Table of minimum optical phonon frequency, density and volume per atom for crystals that contain gallium

For 11 crystals that contain gallium I computed minimum optical phonon frequency, density and volume per atom at the PET-MAD-S 1.6 level in UPET. The table gives the values.

| crystal | structure | min. optical phonon at Γ (cm⁻¹) | density (g/cm³) | volume per atom (Å³) |
|---|---|---|---|---|
| GaSi11 | Cm | 57.7 | 3.37 | 15.53 |
| Al3Ga3As5N | Pm | 62.1 | 4.62 | 20.34 |
| AlGa3Sb3P | Cm | 50.2 | 4.92 | 26.69 |
| GaB4As2N3 | R3m | 80.7 | 4.99 | 10.15 |
| AlGa2SbN2 | I-4m2 | −44.4 | 5.51 | 15.88 |
| GaIn6Sb7 | R3m | 21.5 | 5.60 | 34.13 |
| GaInTe2 | I4/mcm | −31.5 | 5.92 | 30.83 |
| Ga5SbAs2N4 | P3m1 | 23.8 | 6.07 | 15.42 |
| NbGaN2 | P3m1 | 128.8 | 6.44 | 12.29 |
| GaHgTe2 | I4/mcm | −27.6 | 7.62 | 28.64 |
| LiGaPd2 | Heusler | 141.5 | 8.87 | 13.55 |

I see no clear relation between the density and the volume per atom in this table. The relation used throughout is: density = 1.6605 × (mean atomic mass in u) / (volume per atom in Å³), giving g/cm³. I obtain almost equal densities for AlGa2SbN2 and GaIn6Sb7, 5.51 g/cm³ and 5.60 g/cm³, yet a volume per atom of 15.88 Å³ for AlGa2SbN2 and 34.13 Å³ for GaIn6Sb7. The highest density in the table belongs to LiGaPd2 (8.87 g/cm³), the lowest to GaSi11 (3.37 g/cm³).

I record imaginary phonon frequencies in the table with a negative sign. Such a frequency means that the structure, as given, is not stable.